Work function and density of states near the Fermi level across films with (10-10) faces

Logged here are 7 films with (10-10) faces with their work function and density of states near the Fermi level, computed at the LDA level using VASP. The crystal structures had been relaxed beforehand with PBE.

| crystal | crystal structure | film | work function (eV) | DOS within 0.2 eV of the Fermi level (states/eV per atom) |
|---|---|---|---|---|
| NaHg2(10-10) | P6/mmm | 17.9 Å | 4.167 | 0.39 |
| TiMoN2(10-10) | P-3m1 | 9.9 Å | 4.540 | 0.45 |
| TaN(10-10) | NiAs type | 7.6 Å | 4.643 | 0.48 |
| PtPb(10-10) | NiAs type | 15.2 Å | 4.334 | 0.61 |
| CuSe(10-10) | NiAs type | 6.7 Å | 5.619 | 0.64 |
| FeBC(10-10) | P6_3mc | 7.1 Å | 4.594 | 0.65 |
| Ni(10-10) | hcp | 17.2 Å | 5.322 | 2.06 |

Taken across the table, the crystals with the larger work function mostly show the higher density of states near the Fermi level too. It does not hold for TiMoN2(10-10) against PtPb(10-10): work function 4.540 eV against 4.334 eV, but density of states near the Fermi level 0.45 states/eV per atom against 0.61 states/eV per atom, so the density of states near the Fermi level of TiMoN2(10-10) is lower. Work function runs from 4.167 eV for NaHg2(10-10) up to 5.619 eV for CuSe(10-10).